Calculated minimum optical phonon frequency and elastic constant C11 of crystals of three elements

Each of the 8 crystals of three elements below appears with its minimum optical phonon frequency and elastic constant C11. The values come from calculations with MACE-MPA-0+D3(BJ) in MACE.

```
crystal                min. optical phonon at Γ (cm⁻¹)  C11 (GPa)
Si3Ge3N8 (R3)                                      168     410.13
TaFeSb (half-Heusler)                              131     384.59
ZnGeN2 (R3m)                                       113     283.72
AlGa2N3 (P3m1)                                     111     342.07
B6Sb5N (P31m)                                       96     174.78
GaCuS2 (R-3m)                                       76     107.04
LiAuO (I4/mmm)                                      61     145.11
Cs2RbI3 (I4/mmm)                                    14      16.66
```

At the top of the range in elastic constant C11 stands Si3Ge3N8 with 410.13 GPa. At the bottom stands Cs2RbI3 with 16.66 GPa. The table shows a tendency for the minimum optical phonon frequency to increase along with the elastic constant C11. Compare AlGa2N3 with ZnGeN2: the elastic constant C11 of AlGa2N3, 342.07 GPa, exceeds that of ZnGeN2, 283.72 GPa, yet the minimum optical phonon frequency of AlGa2N3, 111 cm⁻¹, is lower than the 113 cm⁻¹ of ZnGeN2. The 4 crystals that contain nitrogen have a mean elastic constant C11 of 302.68 GPa, the others one of 163.35 GPa.